Calculated elastic constant C11, maximum zone-centre phonon frequency without LO shift and Debye temperature of crystals of three elements

I calculated the elastic constant C11, maximum zone-centre phonon frequency without LO shift and Debye temperature of 9 crystals of three elements with PBE, using the unnamed plane-wave code, and put the results in the table below.

```json
[
  {"crystal": "In2AsP (P-4m2)", "C11 (GPa)": 96, "max. phonon at Γ, no LO shift (cm⁻¹)": 278.95, "elastic Debye temperature (K)": 257.2},
  {"crystal": "KBiO2 (R-3m)", "C11 (GPa)": 135, "max. phonon at Γ, no LO shift (cm⁻¹)": 383.34, "elastic Debye temperature (K)": 302.0},
  {"crystal": "HfMoN2 (P-3m1)", "C11 (GPa)": 466, "max. phonon at Γ, no LO shift (cm⁻¹)": 540.52, "elastic Debye temperature (K)": 604.9},
  {"crystal": "Sc4AlN5 (I4/mmm)", "C11 (GPa)": 415, "max. phonon at Γ, no LO shift (cm⁻¹)": 743.16, "elastic Debye temperature (K)": 899.9},
  {"crystal": "Al3BiO6 (R3)", "C11 (GPa)": 333, "max. phonon at Γ, no LO shift (cm⁻¹)": 711.62, "elastic Debye temperature (K)": 569.0},
  {"crystal": "TiAlC2 (P4/mmm)", "C11 (GPa)": 377, "max. phonon at Γ, no LO shift (cm⁻¹)": 583.51, "elastic Debye temperature (K)": 796.9},
  {"crystal": "InAgSe2 (I-42d)", "C11 (GPa)": 56, "max. phonon at Γ, no LO shift (cm⁻¹)": 191.50, "elastic Debye temperature (K)": 174.6},
  {"crystal": "TiCo2Hg (Heusler)", "C11 (GPa)": 208, "max. phonon at Γ, no LO shift (cm⁻¹)": 219.49, "elastic Debye temperature (K)": 294.0},
  {"crystal": "Mg4TeSe3 (R3m)", "C11 (GPa)": 66, "max. phonon at Γ, no LO shift (cm⁻¹)": 313.18, "elastic Debye temperature (K)": 231.7}
]
```

Of all the entries, HfMoN2 comes out with the highest elastic constant C11 (466 GPa), while the lowest elastic constant C11 belongs to InAgSe2 (56 GPa). As a rough trend, the entries with a higher elastic constant C11 also have a higher Debye temperature. It doesn't hold for every pair. For HfMoN2 I get an elastic constant C11 of 466 GPa and a Debye temperature of 604.9 K, for Sc4AlN5 an elastic constant C11 of 415 GPa and a Debye temperature of 899.9 K, so HfMoN2 has the higher elastic constant C11 but its Debye temperature is lower. The mean elastic constant C11 is 375 GPa among the 3 crystals that contain aluminium, against 171 GPa among those that don't.